Computed formation energy, mean nearest-neighbour distance and density of crystals of four elements

Using VASP at the PBEsol level, we obtain the formation energy, mean nearest-neighbour distance and density of 10 crystals of four elements, listed in the table. Unlike the other columns, the mean atomic mass results from the formula alone.

\begin{tabular}{lrrrrr}
\hline
crystal & structure & formation energy (eV/atom) & mean atomic mass (u) & mean nearest-neighbour distance (Å) & density (g/cm³) \\
\hline
Zn3CdSeS3 & P3m1 & -0.711 & 60.5 & 2.351 & 4.706 \\
In7As2P3N2 & Cm & -0.053 & 76.8 & 2.389 & 5.609 \\
InAuAsCl & R3m & -0.139 & 105.5 & 2.451 & 6.280 \\
MnIn2SnTe4 & I-42m & -0.105 & 114.2 & 2.894 & 6.515 \\
Ag2BiAsS4 & C2/m & -0.162 & 78.5 & 2.661 & 6.628 \\
Ga2InAg3C3 & P-62m & 0.660 & 68.2 & 2.066 & 7.188 \\
HfTi2WO8 & Cmm2 & -2.923 & 48.8 & 1.966 & 7.284 \\
Zr2Mo2CN & I-4m2 & -0.560 & 66.7 & 2.088 & 7.860 \\
TaW3Si3Ge & Pmm2 & 0.021 & 111.2 & 2.607 & 12.333 \\
La2Au4HgGe & R-3m & -0.591 & 167.4 & 2.953 & 12.676 \\
\hline
\end{tabular}

The table shows a tendency for the mean atomic mass to increase with the mean nearest-neighbour distance. Zn3CdSeS3 departs from this tendency. Its mean nearest-neighbour distance is larger than that of Ga2InAg3C3 (2.351 Å against 2.066 Å), but its mean atomic mass is lower (60.5 u against 68.2 u). Among the crystals, La2Au4HgGe reaches the largest mean nearest-neighbour distance with 2.953 Å, while HfTi2WO8 shows the smallest mean nearest-neighbour distance with 1.966 Å.